### Computed values of change in volume per atom and substitution energy: fluorine-doped crystals

This table contains calculated change in volume per atom and substitution energy for 18 fluorine-doped crystals. Method: r2SCAN+rVV10. Program: unnamed code.

| crystal | crystal structure | defect | change in volume (%) | substitution energy (eV) |
|---|---|---|---|---|
| WC | WC type | F-doped, cell of 36 atoms | 0.78 | 1.081 |
| MgCu2O3 | Pmmn | F-doped, cell of 48 atoms | 0.50 | -0.705 |
| ReW3SeS7 | P3m1 | F-doped, cell of 36 atoms | -1.26 | -0.004 |
| Ba2HfPbO6 | P4/mmm | F-doped, cell of 40 atoms | 1.94 | -0.851 |
| SnO | P4/nmm | F-doped, cell of 32 atoms | -1.62 | 0.064 |
| Ti2O | CdI2 type | F-doped, cell of 27 atoms | 0.82 | 2.152 |
| MoO3 | P2_1/m | F-doped, cell of 32 atoms | -0.20 | -0.547 |
| Ga2CO | R3m | F-doped, cell of 28 atoms | 2.22 | 0.933 |
| WMo3Te5S3 | Cm | F-doped, cell of 24 atoms | -0.55 | -0.218 |
| Ti3O | P-31c | F-doped, cell of 48 atoms | 0.41 | 2.100 |
| Ti2AlN | P6_3/mmc | F-doped, cell of 32 atoms | 0.50 | 1.093 |
| MgGeSn4O6 | Pmm2 | F-doped, cell of 24 atoms | 3.33 | -0.582 |
| TaWO4 | P-42_1m | F-doped, cell of 24 atoms | 0.99 | 0.271 |
| SrCu2O3 | Cmmm | F-doped, cell of 36 atoms | 0.55 | -1.069 |
| SiO2 | P4_2/mnm | F-doped, cell of 24 atoms | 4.43 | 5.236 |
| WMoO6 | Pm | F-doped, +3% biaxial strain in the (001) plane, cell of 32 atoms | 0.53 | -0.903 |
| PbO2 | Pbcn | F-doped, cell of 24 atoms | 2.18 | -2.025 |
| LuScAl2O6 | P-3m1 | F-doped, cell of 30 atoms | 1.09 | 1.885 |

No clear relation between change in volume per atom and substitution energy is seen in this table. For F-doped Ga2CO and F-doped PbO2, the change in volume per atom is 2.22 % and 2.18 % respectively, nearly the same, whereas the substitution energy is 0.933 eV and -2.025 eV.

The defects considered carry no charge. Atoms added or removed are exchanged with the pure elements.